## Crystals of space group I-42d that contain arsenic: lattice parameter c, minimum direct gap, mean nearest-neighbour distance and density

The following table collects the calculated lattice parameter c, minimum direct gap, mean nearest-neighbour distance and density of 9 crystals of space group I-42d that contain arsenic. The calculations were carried out in the unnamed code at the HSE06 level.

```
crystal   c (Å)  minimum direct gap (eV)  mean nearest-neighbour distance (Å)  density (g/cm³)
CaSiAs2   8.329                    2.093                               2.4938             3.74
GaAlAs2  11.370                    2.078                               2.4600             4.46
MgSiAs2  10.690                    1.815                               2.4239             3.59
MgGeAs2  11.110                    1.497                               2.4832             4.14
CdSiAs2  10.959                    1.424                               2.4372             5.02
ZnGeAs2  11.216                    0.974                               2.4485             5.25
ZnSnAs2  11.788                    0.665                               2.5181             5.43
SiPbAs2   8.307                    0.473                               2.5214             6.40
CdGeAs2  11.320                    0.453                               2.4979             5.49
```

The largest lattice parameter c in the table belongs to ZnSnAs2, with 11.788 Å, and the smallest to SiPbAs2, with 8.307 Å. No systematic dependence of the density on the lattice parameter c can be discerned among the crystals listed.